## Calculated ionisation energy, electron affinity and minimum direct gap for films that contain selenium

This table covers 8 films that contain selenium. Their ionisation energy, electron affinity and minimum direct gap were calculated in GPAW 26.7.0 at the PBEsol level. Structural relaxation was done separately, with PBE.

```
crystal	crystal structure	film	ionisation energy (eV)	electron affinity (eV)	minimum direct gap (eV)
MgCd2Te2Se(11-20)	P3m1	9.1 Å	5.643	4.131	1.512
ZnCdHgSe3(11-20)	P3m1	4.3 Å	5.680	3.829	1.851
ZrGeSeO3(001)	–	11 Å, Se at the surface	4.776	4.584	0.656
Zr3Ti3Se4O8(001)	–	8 Å, Se at the surface	6.202	5.212	0.990
Mg2SeS(11-20)	P3m1	10.4 Å	6.311	3.371	2.942
MgCd3Te2Se2(11-20)	P3m1	6.8 Å	5.645	3.838	1.807
ZnHg2Se2S(010)	Cm	6.3 Å	5.616	4.532	1.084
SrAgSeF(100)	P4/nmm	10.5 Å	3.838	3.216	0.623
```

In this set, the minimum direct gap is largest for Mg2SeS(11-20) (2.942 eV) and smallest for SrAgSeF(100) (0.623 eV). Broadly, a higher ionisation energy goes with a larger minimum direct gap in this set. Despite an ionisation energy of 6.202 eV, higher than the 5.643 eV of MgCd2Te2Se(11-20), Zr3Ti3Se4O8(001) has a minimum direct gap of 0.990 eV, which is smaller than the 1.512 eV of MgCd2Te2Se(11-20). For the 3 crystals that contain magnesium, the mean minimum direct gap is 2.087 eV, compared with 1.041 eV for all other entries.